Calculated elastic constant C33, density, elastic constant C11 and longitudinal speed of sound of crystals of three elements

This table lists the elastic constant C33, density, elastic constant C11 and longitudinal speed of sound of 18 crystals of three elements. All values were calculated with PET-OMat-S in UPET.

| crystal | C33 (GPa) | density (g/cm³) | C11 (GPa) | longitudinal speed of sound (km/s) |
|---|---|---|---|---|
| CdAs2O6 (P-31m) | 150.8 | 5.679 | 296.6 | 6.0 |
| CoPtB2 (I-4m2) | 391.7 | 12.155 | 369.7 | 5.3 |
| NbVC2 (P-6) | 533.5 | 6.270 | 319.5 | 7.6 |
| Co2NiIr (P-6m2) | 353.4 | 12.666 | 372.6 | 5.2 |
| LiInS2 (I-42d) | 54.2 | 3.308 | 49.5 | 4.3 |
| ZnHgSe2 (P3m1) | 90.4 | 6.497 | 71.3 | 3.3 |
| Ti2MnRh (P4/mmm) | 324.6 | 7.521 | 314.3 | 6.2 |
| Zr6TiN7 (R-3m) | 387.6 | 6.978 | 403.9 | 7.7 |
| TaSiSn (P3_212) | 289.5 | 10.142 | 209.3 | 4.8 |
| Ti2NbN3 (P-3m1) | 397.0 | 6.334 | 431.4 | 8.4 |
| Ti2AgPt (P4/mmm) | 189.0 | 10.098 | 210.9 | 4.5 |
| TiMo2N3 (P-6m2) | 628.4 | 7.814 | 543.9 | 8.4 |
| TiTaSi2 (P4/mmm) | 324.4 | 7.029 | 190.1 | 5.2 |
| Cr2CoPd (P4/mmm) | 316.5 | 9.201 | 389.7 | 6.0 |
| Mg2AsI (R3m) | 15.5 | 3.138 | 54.1 | 3.0 |
| MgRuO3 (R-3) | 240.6 | 5.358 | 188.8 | 6.3 |
| NaCuSe (P4/nmm) | 61.5 | 4.783 | 84.0 | 3.8 |
| Al6Cu2Pt (P-3m1) | 173.0 | 5.389 | 154.7 | 5.4 |

As a rule, the longitudinal speed of sound is higher where the elastic constant C33 is higher. This is a tendency, not a strict law. Compare CoPtB2 with MgRuO3. Although CoPtB2 has the higher elastic constant C33 (391.7 GPa, against 240.6 GPa), its longitudinal speed of sound of 5.3 km/s is lower than the 6.3 km/s of MgRuO3. A further exception is Co2NiIr. Its elastic constant C33 is higher than that of CdAs2O6 (353.4 GPa against 150.8 GPa), but its longitudinal speed of sound is lower (5.2 km/s against 6.0 km/s). Of the crystals in the table, 3 contain nitrogen. Their longitudinal speed of sound averages 8.2 km/s, while the other crystals average 5.1 km/s. CoPtB2 and Zr6TiN7 have nearly the same elastic constant C33 (391.7 GPa and 387.6 GPa) but clearly different longitudinal speeds of sound: 5.3 km/s and 7.7 km/s.